Crystals that contain zirconium: minimum direct gaps

For this table we took 14 crystals that contain zirconium and ran AM05 calculations in SIESTA 5.4.2 to get their minimum direct gaps. The geometries came from an earlier relaxation with r2SCAN. Unlike the other columns, the mean atomic mass needed no calculation, since the formula fixed it.

```json
[
  {"crystal": "Sr2ZrSnO6", "structure": "I4/m", "minimum direct gap (eV)": 3.954, "mean atomic mass (u)": 48.12},
  {"crystal": "Ba2ZrHfO6", "structure": "P4/mmm", "minimum direct gap (eV)": 3.391, "mean atomic mass (u)": 64.04},
  {"crystal": "ZrSiC2", "structure": "P6_3mc", "minimum direct gap (eV)": 0.680, "mean atomic mass (u)": 35.83},
  {"crystal": "Ba2ZrTiO6", "structure": "Pmm2", "minimum direct gap (eV)": 2.683, "mean atomic mass (u)": 50.97},
  {"crystal": "Zr3Si3N8", "structure": "R3", "minimum direct gap (eV)": 2.346, "mean atomic mass (u)": 33.57},
  {"crystal": "ZrSi2GeO8", "structure": "P3m1", "minimum direct gap (eV)": 4.601, "mean atomic mass (u)": 29.00},
  {"crystal": "Zr2Hf2SeS7", "structure": "Cm", "minimum direct gap (eV)": 0.325, "mean atomic mass (u)": 70.23},
  {"crystal": "ZrTiPb2O6", "structure": "R3m", "minimum direct gap (eV)": 2.773, "mean atomic mass (u)": 64.95},
  {"crystal": "ZrGeO4", "structure": "Pmn2_1", "minimum direct gap (eV)": 1.791, "mean atomic mass (u)": 37.98},
  {"crystal": "ZrO2", "structure": "fluorite", "minimum direct gap (eV)": 3.697, "mean atomic mass (u)": 41.07},
  {"crystal": "Zr3N2O3", "structure": "Cmc2_1", "minimum direct gap (eV)": 2.777, "mean atomic mass (u)": 43.71},
  {"crystal": "ZrHf3O8", "structure": "P-4m2", "minimum direct gap (eV)": 4.316, "mean atomic mass (u)": 62.89},
  {"crystal": "ZrHfO4", "structure": "Pmmn", "minimum direct gap (eV)": 4.130, "mean atomic mass (u)": 55.62},
  {"crystal": "ZrTiPb2O6", "structure": "P4mm", "minimum direct gap (eV)": 2.875, "mean atomic mass (u)": 64.95}
]
```

The largest minimum direct gap in the table belonged to ZrSi2GeO8 (4.601 eV), and the smallest minimum direct gap belonged to Zr2Hf2SeS7 (0.325 eV). Knowing the minimum direct gap of a crystal in this set told us little about its mean atomic mass. The 11 crystals that contain oxygen had a mean minimum direct gap of 3.363 eV, compared with 1.117 eV for the others.